I computed the volume per atom and density for 14 crystals that contain phosphorus with PBE, using GPAW 26.7.0, and collect the results in the following table. I obtained the mean atomic mass from the formula of each crystal, not from the calculations.

\begin{tabular}{lrrrr}
\hline
crystal & structure & volume per atom (Å³) & mean atomic mass (u) & density (g/cm³) \\
\hline
Al3BP4 & P-43m & 18.403 & 27 & 2.4 \\
K3PBr6 & Fm-3m & 36.819 & 63 & 2.8 \\
Cs4SnPBr3 & P-6m2 & 52.063 & 102 & 3.3 \\
Al7As6P & Imm2 & 23.184 & 48 & 3.4 \\
Sr4P3 & I-43d & 28.655 & 63 & 3.7 \\
CdP2 & Pa-3 & 21.734 & 58 & 4.4 \\
CaCd2P2 & P-3m1 & 22.710 & 65 & 4.8 \\
CaIn2BiP & P6\_3mc & 30.149 & 102 & 5.6 \\
Zr2Ge2PBr & P4mm & 19.115 & 73 & 6.3 \\
Ta2Ag2P3Cl3 & Amm2 & 19.821 & 78 & 6.5 \\
Nb2AsP & Imm2 & 16.812 & 73 & 7.2 \\
Pb2PF & R-3m & 23.465 & 116 & 8.2 \\
Ta4Nb4As3P5 & Pm & 16.576 & 92 & 9.2 \\
WP & P6\_3/mmc & 17.976 & 107 & 9.9 \\
\hline
\end{tabular}

Among these crystals, the density of WP is highest, at 9.9 g/cm³, while that of Al3BP4 is lowest, at 2.4 g/cm³. In most cases, the crystal with the higher mean atomic mass also has the higher density. One counterexample is Cs4SnPBr3 compared with CaCd2P2. Its mean atomic mass is higher (102 u versus 65 u), while its density is lower (3.3 g/cm³ versus 4.8 g/cm³). More room per atom makes Cs4SnPBr3 the less dense crystal, even with its heavier atoms: the volume per atom is 52.063 Å³ for Cs4SnPBr3 and 22.710 Å³ for CaCd2P2. The densities here are probably slightly too low, since PBE usually gives volumes slightly larger than measured.